Calculated minimum direct gaps for crystals of space group P3m1

Here you will find calculated values of the minimum direct gaps for 8 crystals of space group P3m1. The calculations were done with PBEsol in PySCF. The crystal structures had been relaxed with PBE+D3(BJ) before these calculations were made. The mean atomic mass needs no calculation. It is given by the formula of each crystal.

\begin{tabular}{lrr}
\hline
crystal & minimum direct gap (eV) & mean atomic mass (u) \\
\hline
W2Mo2SeS7 & 1.1 & 71.9 \\
WMoSeS3 & 1.6 & 75.8 \\
W2Mo2Se3S5 & 0.9 & 79.7 \\
W2SeS3 & 1.4 & 90.5 \\
Mo2TeSe3 & 1.1 & 92.7 \\
HfSeS & 1.6 & 96.5 \\
WMoTeSe3 & 1.3 & 107.4 \\
AgAuI2 & 0.7 & 139.7 \\
\hline
\end{tabular}

The 5 crystals that contain sulfur have a mean minimum direct gap of 1.3 eV, and the others one of 1.0 eV. Comparing the minimum direct gap with the mean atomic mass across the table, no clear pattern appears.